### Minimum optical phonon frequency, transverse speed of sound and shear modulus of crystals of space group Pm-3m: calculated values

The table lists the minimum optical phonon frequency, transverse speed of sound and shear modulus of 19 crystals of space group Pm-3m. I calculated all values with r2SCAN in the unnamed code.

| crystal | min. optical phonon at Γ (cm⁻¹) | transverse speed of sound (km/s) | shear modulus (GPa) |
|---|---|---|---|
| LaB6 | 191 | 5.455 | 140.58 |
| Sc3HfN4 | 198 | 5.236 | 184.98 |
| Sc3InN4 | 166 | 5.165 | 144.41 |
| Mg3ZnO4 | 191 | 5.154 | 118.51 |
| Ti3AlC | 222 | 5.072 | 107.79 |
| Ti3CdC | 162 | 4.308 | 109.71 |
| HfTa3C4 | 150 | 4.120 | 237.94 |
| NbSi3N4 | −383 | 3.918 | 74.13 |
| ZrHf3N4 | 145 | 3.684 | 164.35 |
| Y3ZnN | 96 | 3.506 | 65.33 |
| Y3MgN | 117 | 3.428 | 51.23 |
| Mg3InC | 135 | 3.404 | 43.16 |
| Y3CuN | 60 | 2.574 | 35.67 |
| La3ScN | 74 | 2.353 | 31.43 |
| Y4Bi3Sb | 52 | 2.254 | 37.39 |
| Sc3AgN | 116 | 2.251 | 25.02 |
| Lu3PbS4 | 34 | 2.241 | 42.49 |
| La3YN | 79 | 2.181 | 28.52 |
| GaCd3C | −33 | 1.377 | 13.43 |

Of the crystals in the table, Ti3AlC has the highest minimum optical phonon frequency, at 222 cm⁻¹, and NbSi3N4 has the lowest minimum optical phonon frequency, at −383 cm⁻¹. Where the minimum optical phonon frequency is higher, the transverse speed of sound is mostly higher too. An exception to this is Sc3AgN. Its minimum optical phonon frequency (116 cm⁻¹) is higher than that of NbSi3N4 (−383 cm⁻¹), yet its transverse speed of sound (2.251 km/s) is lower than the 3.918 km/s of NbSi3N4. A note on the table: I print imaginary phonon frequencies with a minus sign. If any row contains one, the structure is not stable in this form.